In this experiment 7 crystals that contain antimony were calculated with HSEsol in VASP, and their band gaps are set out below. The structures used here come from an earlier relaxation carried out with rev-vdW-DF2. The mean atomic mass is fixed by the composition and is not an outcome of the calculations.

| crystal | structure | band gap (eV) | mean atomic mass (u) |
|---|---|---|---|
| Si2Sb2TeS5 | P1 | 1.299 | 58.8 |
| SiSbTe3 | R-3 | 0.724 | 106.5 |
| TaGe2SbTe5 | P3m1 | 0.000 | 120.7 |
| PbSb2Te4 | R-3m | 0.389 | 137.3 |
| InGe2SbTe5 | P3m1 | 0.364 | 113.3 |
| Sc2GeSb2Te7 | P-3m1 | 0.543 | 108.3 |
| ScGeSb3Te7 | P3m1 | 0.588 | 114.7 |

No crystal in the table exceeds Si2Sb2TeS5 in band gap (1.299 eV), and none falls below TaGe2SbTe5 (0.000 eV). The mean atomic mass and the band gap broadly run against each other: crystals whose mean atomic mass is higher mostly have a smaller band gap. A departure from this is found for PbSb2Te4 and TaGe2SbTe5. Although the mean atomic mass of PbSb2Te4 is higher (137.3 u versus 120.7 u), its band gap is larger (0.389 eV versus 0.000 eV).